The table lists the minimum direct gap and mean nearest-neighbour distance of 14 crystals of three elements, as calculated with LDA in GPAW 26.7.0. Values of the mean atomic mass derive from the formula rather than from the calculations.

| crystal | mean atomic mass (u) | minimum direct gap (eV) | mean nearest-neighbour distance (Å) |
|---|---|---|---|
| Pb2TeSe (R-3m) | 155.24 | 0.27 | 3.065 |
| W4Te3Se5 (P3m1) | 126.08 | 0.66 | 2.559 |
| MgCd2Se3 (P3m1) | 81.01 | 0.90 | 2.570 |
| Zn6TeSe5 (R3) | 76.23 | 1.18 | 2.422 |
| CdSe3C (R-3c) | 72.27 | 0.58 | 2.020 |
| TiPI (P3m1) | 68.58 | 0.67 | 2.532 |
| AlBiS3 (R3c) | 66.43 | 1.75 | 2.440 |
| NaTlO2 (R-3m) | 64.84 | 0.86 | 2.309 |
| ZrSnS4 (P-3m1) | 56.36 | 1.38 | 2.542 |
| GeSnO2 (P4mm) | 55.83 | 1.58 | 2.093 |
| HfGeO4 (I4_1/a) | 52.52 | 4.30 | 1.834 |
| Be2SeS (P-4m2) | 32.26 | 2.49 | 2.123 |
| Al5GaN6 (P3m1) | 24.06 | 3.64 | 1.890 |
| TiSiO4 (F-43m) | 23.32 | 4.45 | 1.650 |

A minimum direct gap of 4.45 eV is calculated for TiSiO4, the largest value in the table. The smallest, 0.27 eV, belongs to Pb2TeSe. Where the mean atomic mass is higher, the minimum direct gap is usually smaller. An exception is MgCd2Se3: its mean atomic mass is higher than that of CdSe3C (81.01 u against 72.27 u), yet its minimum direct gap is larger (0.90 eV against 0.58 eV). The 4 crystals that contain oxygen have a mean minimum direct gap of 2.80 eV, the others one of 1.35 eV.